**Overview of band gap and density in crystals of space group C2/m that contain oxygen**

This page collects the band gap and density of 12 crystals of space group C2/m that contain oxygen, as calculated with r2SCAN in VASP. The mean atomic mass is not a calculated result. It follows directly from the chemical formula.

| crystal | band gap (eV) | mean atomic mass (u) | density (g/cm³) |
|---|---|---|---|
| Ir3RuO8 | 0.00 | 67.14 | 10.445 |
| Sr2PtSeO6 | 2.42 | 54.53 | 6.032 |
| In3WMo2O12 | 0.36 | 50.68 | 6.947 |
| W2SiGeO8 | 0.00 | 49.70 | 8.410 |
| Nb3WO8 | 0.00 | 49.21 | 7.041 |
| Cd2As2O7 | 2.42 | 44.24 | 5.287 |
| GaSbO4 | 2.10 | 42.58 | 5.681 |
| NbMoO4 | 0.00 | 42.14 | 6.130 |
| K2MoO4 | 4.75 | 34.02 | 3.120 |
| NbVO5 | 1.34 | 31.98 | 4.118 |
| Ca3V2O8 | 3.85 | 26.93 | 3.442 |
| Si3CO8 | 3.50 | 18.69 | 4.079 |

A higher density tends to go with a smaller band gap, although not in every case. One exception is Sr2PtSeO6 against NbVO5: Sr2PtSeO6 has the higher density (6.032 g/cm³ against 4.118 g/cm³), yet its band gap is larger, at 2.42 eV compared with 1.34 eV. NbVO5 and Si3CO8 have almost the same density (4.118 g/cm³ and 4.079 g/cm³), but their band gap differs clearly: 1.34 eV against 3.50 eV. The mean band gap is 0.12 eV for the 3 crystals that contain tungsten and 2.26 eV for all the others. These results say nothing about whether every crystal here can actually be made. Some are known only from calculations.